Below you'll find the shear modulus and mean nearest-neighbour distance of 7 crystals that contain antimony. Everything was calculated in SIESTA at the PBEsol+D3(BJ) level. The mean atomic mass follows directly from the chemical formula, so no calculation was needed for it.

| crystal | structure | shear modulus (GPa) | mean nearest-neighbour distance (Å) | mean atomic mass (u) |
|---|---|---|---|---|
| BaSrAgSbO6 | I-4 | 42.26 | 2.14 | 55.1 |
| SrBiSbO6 | P312 | 38.89 | 2.10 | 57.2 |
| Ba2AgSbO6 | I4/m | 38.52 | 2.15 | 60.0 |
| Al2SbAs | R3m | 33.42 | 2.51 | 62.7 |
| AlSb | zinc blende | 29.45 | 2.65 | 74.4 |
| GaSb | zinc blende | 32.37 | 2.63 | 95.7 |
| InSb | zinc blende | 21.41 | 2.81 | 118.3 |

Mean atomic mass and shear modulus mostly pull in opposite directions in this table. One exception is GaSb against AlSb: GaSb has the higher mean atomic mass (95.7 u versus 74.4 u), but its shear modulus is higher, 32.37 GPa versus 29.45 GPa. Take the 3 crystals that contain oxygen: mean shear modulus 39.89 GPa. The others: mean shear modulus 29.16 GPa. The series AlSb 29.45 GPa, GaSb 32.37 GPa, InSb 21.41 GPa changes just one element down the group, yet shear modulus has no consistent direction.